### Results for crystals that contain chlorine (Grüneisen parameter, entropy at 298 K, linear thermal expansion coefficient at 300 K and maximum zone-centre phonon frequency without LO shift)

I calculated the Grüneisen parameter, entropy at 298 K, linear thermal expansion coefficient at 300 K and maximum zone-centre phonon frequency without LO shift of 11 crystals that contain chlorine with PET-OMAD-S, using UPET 0.3.1, and the values are collected in the table below.

```
crystal             Grüneisen parameter at 300 K  entropy at 298 K (J/(K·mol of atoms))  linear thermal expansion at 300 K (×10⁻⁶/K)  max. phonon at Γ, no LO shift (cm⁻¹)
Sr2H2BrCl (P4mm)                            1.76                                   28.4                                        25.36                                944.65
Ba2CuClO2 (R-3m)                            1.14                                   34.9                                        13.26                                641.41
BeCl2 (P3_121)                              0.86                                   27.0                                        22.97                                599.21
CdCl2 (Pnnm)                                1.50                                   40.4                                        25.02                                272.57
Cs2InAgCl6 (Fm-3m)                          1.86                                   46.6                                        28.02                                271.90
CaCl2 (fluorite)                            2.12                                   35.8                                        27.25                                192.48
BaICl (P4/nmm)                              1.96                                   48.2                                        29.25                                182.74
Na2BrCl (P4/mmm)                            1.78                                   40.4                                        43.05                                179.07
BaCl2 (fluorite)                            2.35                                   42.7                                        30.95                                158.42
Ba2AsCl (R-3m)                              1.87                                   47.0                                        27.49                                145.31
InCl (Cmcm)                                 1.87                                   52.4                                        43.37                                130.72
```

Where the linear thermal expansion coefficient at 300 K is larger, the maximum zone-centre phonon frequency without LO shift is mostly lower. Sr2H2BrCl and BeCl2 don't fit the trend. Although Sr2H2BrCl has the larger linear thermal expansion coefficient at 300 K (25.36 ×10⁻⁶/K versus 22.97 ×10⁻⁶/K), its maximum zone-centre phonon frequency without LO shift is higher: 944.65 cm⁻¹ against 599.21 cm⁻¹. I see this again for BaICl against Ba2AsCl. The values of 29.25 ×10⁻⁶/K and 27.49 ×10⁻⁶/K make BaICl the one with the larger linear thermal expansion coefficient at 300 K, whereas its maximum zone-centre phonon frequency without LO shift, at 182.74 cm⁻¹, is higher than the value for Ba2AsCl, 145.31 cm⁻¹. The spread in maximum zone-centre phonon frequency without LO shift is set by Sr2H2BrCl, at 944.65 cm⁻¹, and InCl, at 130.72 cm⁻¹. Take Sr2H2BrCl and CdCl2: the linear thermal expansion coefficient at 300 K hardly differs (25.36 ×10⁻⁶/K against 25.02 ×10⁻⁶/K), while the maximum zone-centre phonon frequency without LO shift goes from 944.65 cm⁻¹ to 272.57 cm⁻¹. These results don't show which of the crystals can be made. Some of them exist only on paper.